The table collects the calculated density, volume per atom, density of states near the Fermi level and degree of spin polarisation near the Fermi level of 8 crystals that contain nickel, obtained with PBE as implemented in VASP.

| crystal | density (g/cm³) | volume per atom (Å³) | DOS within 0.2 eV of the Fermi level (states/eV per atom) | degree of spin polarisation (%) |
|---|---|---|---|---|
| Ni2PdPt (P2/m) | 12.928 | 13.5 | 1.558 | 71.18 |
| TiAlNiAg (P4mm) | 6.723 | 14.9 | 0.801 | 16.23 |
| AlNi3 (Cu3Au type) | 7.436 | 11.3 | 0.873 | 46.28 |
| FeNiGe2 (Pmc2_1) | 7.922 | 13.6 | 0.768 | 53.17 |
| Fe2Ni3 (P-3m1) | 8.493 | 11.3 | 1.143 | 68.05 |
| MnCoNi4Pt2 (Pmm2) | 12.246 | 12.5 | 1.139 | 61.01 |
| HfMnNi2O6 (R3) | 7.226 | 10.3 | 0.781 | 8.28 |
| FeNi (P3m1) | 8.389 | 11.3 | 0.934 | 60.88 |

Values of the volume per atom range from 10.3 Å³ for HfMnNi2O6 to 14.9 Å³ for TiAlNiAg. No clear relation between degree of spin polarisation near the Fermi level and volume per atom is apparent in this table.